**Computed work function and net spin moment per atom for films with (11-20) faces**

The table covers 9 films with (11-20) faces. Each row gives the work function and net spin moment per atom as calculated with PBE in GPAW.

| crystal | crystal structure | film | work function (eV) | net moment per atom (μB) |
|---|---|---|---|---|
| CrTe(11-20) | NiAs type | 6.2 Å | 4.26 | 1.991 |
| FeNi(11-20) | WC type | 5.0 Å | 4.27 | 1.806 |
| Co2Rh(11-20) | CdI2 type | 3.9 Å | 4.29 | 1.523 |
| Co2Ir(11-20) | CdI2 type | 5.3 Å | 4.74 | 1.342 |
| CoRh(11-20) | R-3m | 6.6 Å | 4.45 | 1.320 |
| AlCoAg(11-20) | P3m1 | 7.0 Å | 4.27 | 0.489 |
| Ti5Se2S3(11-20) | – | 8 Å, Se at the surface | 3.77 | 0.313 |
| V2Mo3N5(11-20) | – | 7 Å, V at the surface | 3.92 | 0.229 |
| NiCu(11-20) | R-3m | 7.5 Å | 4.42 | 0.178 |

The net spin moment per atom does not follow the work function in any clear way across these crystals. Of all entries, Co2Ir(11-20) has the largest work function (4.74 eV), while the work function of Ti5Se2S3(11-20) is smallest (3.77 eV). The mean work function is 4.44 eV among the 4 crystals that contain cobalt and 4.13 eV among the others.